A table of minimum optical phonon frequency, formation energy and basal-plane lattice thermal conductivity at 300 K for crystals of space group R3m

Each row of the table is one of 11 crystals of space group R3m. The minimum optical phonon frequency, formation energy and basal-plane lattice thermal conductivity at 300 K are given for each. The calculations used r2SCAN and were run in the unnamed code.

| crystal | min. optical phonon at Γ (cm⁻¹) | formation energy (eV/atom) | basal-plane lattice thermal conductivity at 300 K (W/(m K)) |
|---|---|---|---|
| Ge5Sn3 | 34 | 0.09 | 14 |
| InGaZnO4 | 90 | -1.88 | 25 |
| Si3Ge5 | 60 | 0.01 | 49 |
| Zn5Te4Se | 32 | -0.60 | 11 |
| AlGa4As2P3 | 51 | -0.53 | 37 |
| CuGeAsTe | 49 | -0.06 | 12 |
| Al4SbAs2P | 53 | -0.52 | 48 |
| GaIn6P7 | 32 | -0.38 | 39 |
| Ga5Sb4As | 36 | -0.26 | 22 |
| Cd5TeSeS3 | 22 | -0.73 | 4 |
| AlGaIn2N4 | 67 | -0.50 | 72 |

Which crystal has the highest minimum optical phonon frequency? It is InGaZnO4, at 90 cm⁻¹. The lowest belongs to Cd5TeSeS3, at 22 cm⁻¹. Now compare minimum optical phonon frequency and basal-plane lattice thermal conductivity at 300 K. Crystals with a higher minimum optical phonon frequency mostly have a higher basal-plane lattice thermal conductivity at 300 K as well. This is a tendency, not a strict rule. The trend does not hold for every pair. Compare CuGeAsTe with GaIn6P7. The minimum optical phonon frequency of CuGeAsTe is 49 cm⁻¹, that of GaIn6P7 is 32 cm⁻¹. But the basal-plane lattice thermal conductivity at 300 K of CuGeAsTe is lower, at 12 W/(m K) against 39 W/(m K). InGaZnO4 and Al4SbAs2P likewise go against the tendency. With 90 cm⁻¹, InGaZnO4 has a higher minimum optical phonon frequency than Al4SbAs2P, which has 53 cm⁻¹. But the basal-plane lattice thermal conductivity at 300 K of InGaZnO4 is lower: 25 W/(m K), compared with 48 W/(m K) for Al4SbAs2P. Look at the 3 crystals that contain indium. On average their minimum optical phonon frequency is 63 cm⁻¹. For all the others it is 42 cm⁻¹.